Transverse speed of sound, basal-plane lattice thermal conductivity at 300 K and bulk modulus of crystals of space group R3m from calculation

Using the unnamed code, we computed the transverse speed of sound, basal-plane lattice thermal conductivity at 300 K and bulk modulus of 10 crystals of space group R3m at the PBEsol level. The results are listed in the table.

| crystal | transverse speed of sound (km/s) | basal-plane lattice thermal conductivity at 300 K (W/(m K)) | bulk modulus (GPa) |
|---|---|---|---|
| AlGa4P5 | 3.7 | 60.8 | 85.40 |
| Si3Ge11 | 3.3 | 37.7 | 73.44 |
| Ga3In2P5 | 3.1 | 31.2 | 75.47 |
| In5As3P2 | 2.3 | 23.5 | 59.57 |
| Ga5Sb4As | 2.4 | 19.0 | 54.28 |
| Al4CdAs4Se | 2.8 | 16.3 | 67.81 |
| Sc2AlIn2N5 | 4.4 | 8.0 | 205.37 |
| Ge11Pb3 | 2.1 | 6.7 | 52.82 |
| Cd5Te4Se | 1.6 | 4.4 | 42.80 |
| Hg5Te4Se | 1.3 | 1.5 | 43.24 |

Of all entries, the bulk modulus is highest for Sc2AlIn2N5, at 205.37 GPa, and lowest for Cd5Te4Se, at 42.80 GPa. For the majority of entries, a crystal whose bulk modulus is higher than that of another also has a higher transverse speed of sound. This trend is not without exceptions. Ga3In2P5 has a higher bulk modulus than Si3Ge11 (75.47 GPa against 73.44 GPa), yet its transverse speed of sound is lower (3.1 km/s against 3.3 km/s). Averaged over the 3 crystals that contain aluminium, the bulk modulus is 119.53 GPa, against 57.37 GPa for the others.